Calculated transverse speed of sound and Young's modulus of crystals that contain titanium

We calculate the transverse speed of sound and Young's modulus of 7 crystals that contain titanium. We use MACE-MPA-0 and run the calculations in MACE 0.3.16. The table below shows the results. Mean atomic mass is a property of the formula. It is not an output of the calculations.

\begin{tabular}{lrrrr}
\hline
crystal & structure & transverse speed of sound (km/s) & Young's modulus (GPa) & mean atomic mass (u) \\
\hline
Ti2Cr2AlN3 & P6\_3mc & 4.5 & 271.3 & 33.59 \\
TiVC & P3m1 & 3.7 & 191.4 & 36.94 \\
MgTiGeSnO6 & R3 & 3.2 & 131.9 & 35.95 \\
TiSiO4 & Pmc2\_1 & 3.0 & 39.9 & 23.32 \\
TiCuAgRu & P4mm & 1.9 & 84.8 & 80.09 \\
HfTiGe2 & Pmma & 1.8 & 81.6 & 92.90 \\
Cs2TiCl6 & Fm-3m & 1.2 & 10.7 & 58.49 \\
\hline
\end{tabular}

The Young's modulus and the transverse speed of sound tend to rise together. A higher Young's modulus usually goes with a higher transverse speed of sound. An exception is TiCuAgRu against TiSiO4. Its Young's modulus is higher (84.8 GPa against 39.9 GPa), yet its transverse speed of sound is lower (1.9 km/s against 3.0 km/s). The transverse speed of sound ranges from 1.2 km/s for Cs2TiCl6 to 4.5 km/s for Ti2Cr2AlN3.